This table holds ionisation energy, surface energy and band gap of 11 films that contain tellurium, each computed with r2SCAN using VASP 6.6.1.

| crystal | crystal structure | film | ionisation energy (eV) | surface energy (J/m²) | band gap (eV) |
|---|---|---|---|---|---|
| MgTe2(110) | Pa-3 | 12.4 Å | 5.0 | 0.484 | 1.2 |
| Ge2TeSe(010) | Cm | 6.1 Å | 5.2 | 0.357 | 0.9 |
| GeTe(11-20) | R3m | 10.4 Å | 4.9 | 0.340 | 0.8 |
| Zn5TeSe2S2(100) | Imm2 | 4.0 Å | 5.4 | 0.335 | 2.3 |
| GeSn4Te4Se(11-20) | R3m | 6.5 Å | 4.8 | 0.328 | 0.7 |
| MgZnCd3Te5(11-20) | R3m | 6.8 Å | 5.6 | 0.307 | 2.1 |
| Cd5Te4Se(100) | I-4m2 | 6.8 Å | 5.5 | 0.305 | 1.7 |
| Cd2TeSe(100) | P4/nmm | 4.2 Å | 5.0 | 0.304 | 1.0 |
| GeSnTeSe(11-20) | R3m | 8.4 Å | 5.0 | 0.239 | 1.0 |
| BaTeO3(001) | P2_1/m | 13.5 Å | 5.3 | 0.207 | 3.0 |
| MgHg2Te3(100) | I-4m2 | 4.6 Å | 5.5 | 0.186 | 1.7 |

The ionisation energy ranges from 4.8 eV for GeSn4Te4Se(11-20) to 5.6 eV for MgZnCd3Te5(11-20). In most cases a higher ionisation energy comes with a larger band gap. Not every pair follows this. For Cd5Te4Se(100) the ionisation energy is 5.5 eV, for BaTeO3(001) it is 5.3 eV, yet the band gap of Cd5Te4Se(100), at 1.7 eV, is smaller than the 3.0 eV of BaTeO3(001). MgTe2(110) and Ge2TeSe(010) give one more exception. Although the ionisation energy of Ge2TeSe(010) is higher (5.2 eV compared with 5.0 eV), the band gap of Ge2TeSe(010) is smaller: 0.9 eV compared with 1.2 eV for MgTe2(110). The 4 crystals that contain germanium have a mean ionisation energy of 5.0 eV. The others average 5.3 eV.